**Table of elastic constant C44, elastic constant C11 and volume per atom for crystals with the antifluorite structure**

Listed below are the calculated elastic constant C44, elastic constant C11 and volume per atom of 14 crystals with the antifluorite structure. All values come from LDA calculations carried out in GPAW 26.7.0.

```
crystal,C44 (GPa),C11 (GPa),volume per atom (Å³)
Ag2Se,1,82.03,20.0
K2Te,7,26.99,41.4
Cu2Se,8,111.63,15.1
K2Se,9,34.22,34.2
K2O,11,75.22,19.7
Na2Se,17,50.67,24.5
Ga2Pd,28,142.88,16.6
Li2Se,30,73.09,16.9
Cu2Ge,32,146.10,14.1
Mg2Ge,45,117.89,20.7
Al2Pt,48,193.27,16.8
Al2Co,52,215.75,14.3
Be2Ge,77,149.75,12.4
Co2P,101,489.96,10.9
```

As a general tendency, the elastic constant C11 is lower where the volume per atom is larger. An exception is found in Mg2Ge and Li2Se: although the volume per atom of Mg2Ge is larger (20.7 Å³ against 16.9 Å³), its elastic constant C11 is higher than that of Li2Se (117.89 GPa against 73.09 GPa).

Similarly, Al2Pt and Cu2Se do not conform. The volume per atom of Al2Pt, 16.8 Å³, is larger than the 15.1 Å³ of Cu2Se. Even so, the elastic constant C11 of Al2Pt (193.27 GPa) is higher than that of Cu2Se (111.63 GPa). The highest elastic constant C11 in the table belongs to Co2P, at 489.96 GPa, and the lowest to K2Te, at 26.99 GPa.

With LDA, volumes are typically a little smaller than measured, and densities correspondingly a little too high.